### Calculated density of states near the Fermi level and Fermi velocity of crystals that contain sulfur

For 8 crystals that contain sulfur, the table gives density of states near the Fermi level and Fermi velocity as calculated with r2SCAN in VASP. All structures come from an earlier relaxation with PBEsol, a different method. Mean atomic masses are taken from the formula and are not results of the calculations.

| crystal | structure | mean atomic mass (u) | DOS within 0.2 eV of the Fermi level (states/eV per atom) | mean Fermi velocity (×10⁵ m/s) |
|---|---|---|---|---|
| HgPbSeS | Pmm2 | 129.71 | 0.2 | 6.74 |
| AuSbS2 | R3m | 95.71 | 0.2 | 4.35 |
| MnHgSeS | R3m | 91.64 | 0.2 | 3.35 |
| CrCdTeS | P3m1 | 81.02 | 0.4 | 3.77 |
| Ga2TeS | R-3m | 74.78 | 0.4 | 8.91 |
| WS3 | ReO3 type | 70.00 | 0.6 | 5.58 |
| PdS | NiAs type | 69.24 | 0.5 | 3.62 |
| TiMoSeS | P3m1 | 63.71 | 0.7 | 4.00 |

On the whole, the crystals with a higher density of states near the Fermi level are those with a lower mean atomic mass, with some exceptions. WS3 runs against this: its density of states near the Fermi level is higher than that of PdS (0.6 states/eV per atom against 0.5 states/eV per atom), yet its mean atomic mass, 70.00 u, is higher than the 69.24 u of PdS.

Not all of these crystals are known to exist outside calculations. Results of this kind do not show which ones can be made.